**Computed electron affinity, ionisation energy and minimum direct gap for films that contain scandium**

Using SCAN as implemented in VASP, we computed the electron affinity, ionisation energy and minimum direct gap of 8 films that contain scandium. The table below summarizes these values. The calculations start from structures that had already been relaxed with PBEsol.

| crystal | crystal structure | film | electron affinity (eV) | ionisation energy (eV) | minimum direct gap (eV) |
|---|---|---|---|---|---|
| Sc2AlGaN4(110) | P4/mmm | 6.5 Å | 3.3 | 3.9 | 0.6 |
| Sc3AlN4(010) | P2_1/m | 7.7 Å | 2.7 | 3.5 | 0.8 |
| Sc3Al2N5(001) | Immm | 22.8 Å | 2.3 | 3.2 | 0.9 |
| ScInN2(110) | P4/mmm | 11.4 Å | 3.5 | 3.9 | 0.9 |
| Y2ScInN4(110) | P4mm | 7.1 Å | 2.3 | 3.6 | 1.3 |
| ScAlN2(110) | P4/mmm | 6.4 Å | 2.1 | 3.7 | 1.7 |
| ScAl5SeC3S2(10-10) | – | 10 Å, Sc at the surface | 1.7 | 3.5 | 1.9 |
| ScAl3O6(0001) | – | 9 Å, Sc at the surface | 0.8 | 3.0 | 2.4 |

Of all the entries, ScAl3O6(0001) reaches the largest minimum direct gap, 2.4 eV, whereas Sc2AlGaN4(110) shows the smallest, 0.6 eV. In general, the electron affinity is smaller where the minimum direct gap is larger, although the trend is not strict. An exception is ScInN2(110): its minimum direct gap is larger than that of Sc3AlN4(010) (0.9 eV against 0.8 eV), yet its electron affinity is larger (3.5 eV against 2.7 eV).